Crystals that contain platinum: net spin moment per atom, density of states near the Fermi level and degree of spin polarisation near the Fermi level

For this exercise I calculated the net spin moment per atom, density of states near the Fermi level and degree of spin polarisation near the Fermi level of 8 crystals that contain platinum with RPBE, running GPAW, and collected the results in the table below. I took crystal structures that had already been relaxed with PBEsol. Only the mean atomic mass is not a calculated result here. The formula determines it.

```
crystal    structure  net moment per atom (μB)  DOS within 0.2 eV of the Fermi level (states/eV per atom)  mean atomic mass (u)  degree of spin polarisation (%)
MnNiPdPt        Pmmm                       1.2                                                       0.87                   104                             2.59
Co3PtSiS2       R-3m                       0.3                                                       0.73                    66                             6.29
Al2CoPt       P4/mmm                       0.2                                                       0.31                    77                            23.82
CoCu2Pt         P4mm                       0.5                                                       0.64                    95                            40.82
FeNiPdPt        Pmmm                       1.2                                                       0.81                   104                            54.03
Fe2Co3Pt3       R-3m                       1.5                                                       0.94                   109                            65.71
AlFePtRh        Pmmm                       0.9                                                       0.72                    95                            68.14
CoNiPdPt        Pmmm                       0.9                                                       1.31                   105                            69.51
```

No crystal in the table has a net spin moment per atom above that of Fe2Co3Pt3 (1.5 μB) or below that of Al2CoPt (0.2 μB). As a rule, where the net spin moment per atom is larger, the mean atomic mass is higher too. Compare MnNiPdPt with CoNiPdPt: with net spin moment per atom values of 1.2 μB and 0.9 μB, the net spin moment per atom of MnNiPdPt is larger. Its mean atomic mass, however, is lower, at 104 u against 105 u. Averaged over the 3 crystals that contain iron, the net spin moment per atom is 1.2 μB, against 0.6 μB for the rest.